Density of states near the Fermi level and change in volume per atom of point defects in crystals that contain arsenic

Listed are 8 point defects in crystals that contain arsenic together with their density of states near the Fermi level and change in volume per atom. The values were calculated in VASP with PBEsol.

<table>
<tr><th>crystal</th><th>crystal structure</th><th>defect</th><th>DOS within 0.4 eV of the Fermi level (states/eV per atom)</th><th>change in volume (%)</th></tr>
<tr><td>MoAs</td><td>I4_1md</td><td>25% P, +0.5% biaxial strain in the (001) plane</td><td>0.645</td><td>-1.99</td></tr>
<tr><td>LaRhAs</td><td>I4_1md</td><td>25% Si</td><td>0.585</td><td>-0.29</td></tr>
<tr><td>Pd2As</td><td>P-62m</td><td>11.1% Ge</td><td>0.485</td><td>-0.57</td></tr>
<tr><td>InAs</td><td>R-3m</td><td>12.5% Sn, +0.8% biaxial strain in the (111) plane</td><td>0.456</td><td>0.18</td></tr>
<tr><td>WMoAs2P2</td><td>Cm</td><td>25% Te</td><td>0.321</td><td>4.31</td></tr>
<tr><td>PdAs2</td><td>Pa-3</td><td>Cu-doped, cell of 24 atoms</td><td>0.290</td><td>-0.46</td></tr>
<tr><td>Ga2SbAs</td><td>P3m1</td><td>25% S</td><td>0.203</td><td>0.34</td></tr>
<tr><td>B2AsN</td><td>C2/m</td><td>12.5% O, +3% biaxial strain in the (010) plane</td><td>0.111</td><td>0.48</td></tr>
</table>

Taken as a whole, the data suggest that a larger change in volume per atom is usually accompanied by a lower density of states near the Fermi level. An exception is InAs with 12.5% Sn compared with Cu-doped PdAs2: its change in volume per atom is larger, 0.18 % against -0.46 %, yet its density of states near the Fermi level, 0.456 states/eV per atom, is higher than the 0.290 states/eV per atom of Cu-doped PdAs2.